Computed ionisation energy, band gap and electron affinity for sheets that contain selenium

Here we compare 7 sheets that contain selenium by their ionisation energy, band gap and electron affinity. Every value comes from an r2SCAN+rVV10 calculation in VASP. All calculations start from crystal structures that rVV10 has already relaxed.

```
crystal              form  ionisation energy (eV)  band gap (eV)  electron affinity (eV)
GeSnSb4Se8       2 layers                     5.3            0.4                     4.9
PtGeSe2S2        2 layers                     6.0            1.1                     4.9
PbAs2Te2Se2      2 layers                     5.1            0.6                     4.5
GaAsP2Se6    single layer                     5.4            1.1                     4.3
WSe2             2 layers                     5.2            1.4                     3.8
HfIn2Se3         2 layers                     4.2            0.5                     3.7
GeSe             2 layers                     4.9            1.3                     3.6
```

The ionisation energy ranges from 4.2 eV for HfIn2Se3 up to 6.0 eV for PtGeSe2S2. Where the electron affinity is larger, the ionisation energy tends to be higher too. Compare GeSnSb4Se8 with GaAsP2Se6. The electron affinity is larger for GeSnSb4Se8, 4.9 eV against 4.3 eV, and still the ionisation energy of GeSnSb4Se8 is lower: 5.3 eV against 5.4 eV.